The table lists the band gap, Poisson's ratio and formation energy of 8 crystals that contain bromine, calculated with AM05 in SIESTA 5.4.2.

| crystal | structure | band gap (eV) | Poisson's ratio | formation energy (eV/atom) |
|---|---|---|---|---|
| Cu3AgBr4 | P-43m | 0.8 | 0.445 | -0.2345 |
| CuAg3Br4 | P-43m | 0.9 | 0.443 | -0.3036 |
| KBaI2Br | P4/mmm | 3.6 | 0.346 | -1.8783 |
| CsRbCd2Br6 | Fm-3m | 0.5 | 0.293 | -1.3540 |
| KLaBrN | R3m | 2.2 | 0.288 | -1.4650 |
| KGeI2Br | P4/mmm | 0.2 | 0.269 | -1.0470 |
| Cs4IBr3 | Im-3m | 4.3 | 0.247 | -1.9977 |
| Cs4I3Br | Im-3m | 4.0 | 0.242 | -1.9072 |

The formation energy and the Poisson's ratio mostly increase together across the table. One exception is KGeI2Br compared with KBaI2Br. Its formation energy is higher (-1.0470 eV/atom against -1.8783 eV/atom), while its Poisson's ratio is lower (0.269 against 0.346).

With a formation energy of -1.8783 eV/atom for KBaI2Br and -1.9072 eV/atom for Cs4I3Br, the two match closely, yet their Poisson's ratios differ clearly: 0.346 against 0.242. At 0.445, the Poisson's ratio of Cu3AgBr4 is the highest in the set. Cs4I3Br has the lowest, 0.242.